The table below gives the elastic constant C11 and maximum zone-centre phonon frequency without LO shift of 11 crystals that contain sulfur, all calculated with PET-MAD-S 1.6 in UPET 0.3.1.

| crystal | C11 (GPa) | max. phonon at Γ, no LO shift (cm⁻¹) |
|---|---|---|
| LiGaS2 (I-42d) | 66.3 | 377.45 |
| YS (rock salt) | 225.3 | 284.43 |
| Zn3BeSeS3 (R3m) | 128.0 | 608.70 |
| MgHg4S5 (I-4) | 68.5 | 335.10 |
| LuAgSeS (I4_1md) | 158.4 | 265.06 |
| MgCd3Se2S2 (P3m1) | 76.2 | 358.70 |
| RbMg2AsS (I-4m2) | 48.1 | 404.24 |
| Zn5HgTe3S3 (P3m1) | 88.3 | 320.61 |
| HfSnS4 (P-4m2) | 66.0 | 393.73 |
| Zn2Cd3HgS6 (P3m1) | 83.8 | 337.43 |
| Ga2CuAsS2 (I-4m2) | 130.8 | 334.02 |

Of the crystals listed, YS has the highest elastic constant C11, at 225.3 GPa, and RbMg2AsS the lowest, at 48.1 GPa. As a rule, though not without exceptions, the crystals whose elastic constant C11 is higher have the lower maximum zone-centre phonon frequency without LO shift. The tendency does not hold for Zn3BeSeS3 and MgHg4S5. With an elastic constant C11 of 128.0 GPa, Zn3BeSeS3 exceeds MgHg4S5 (68.5 GPa), while its maximum zone-centre phonon frequency without LO shift of 608.70 cm⁻¹ is higher than the 335.10 cm⁻¹ of MgHg4S5.